### Crystals of space group I4/mmm that contain oxygen, with elastic constant C44, Young's modulus and minimum direct gap

For each of 8 crystals of space group I4/mmm that contain oxygen, elastic constant C44, Young's modulus and minimum direct gap are given. These were obtained with PBEsol, run in Quantum ESPRESSO 7.5.

| crystal | C44 (GPa) | Young's modulus (GPa) | minimum direct gap (eV) |
|---|---|---|---|
| Mg3ZnO4 | 127.01 | 268.9 | 3.63 |
| Sr2TiO4 | 70.42 | 202.2 | 2.15 |
| Ba2ZrO4 | 44.84 | 152.4 | 3.17 |
| K2SrNb2O7 | 31.31 | 143.9 | 1.93 |
| Ti2N2O | 28.43 | 121.4 | 0.94 |
| Zr2N2O | 17.64 | 107.6 | 1.87 |
| Sr4Sb2O | 25.55 | 74.0 | 1.02 |
| Cs2HgO2 | 7.81 | 25.0 | 2.32 |

Where the Young's modulus is higher, the elastic constant C44 is usually higher as well. Compare Zr2N2O (Young's modulus 107.6 GPa, elastic constant C44 17.64 GPa) with Sr4Sb2O (Young's modulus 74.0 GPa, elastic constant C44 25.55 GPa). Zr2N2O has the higher Young's modulus, yet the lower elastic constant C44. Mg3ZnO4 has the highest elastic constant C44 in the table, at 127.01 GPa. Cs2HgO2 has the lowest, at 7.81 GPa.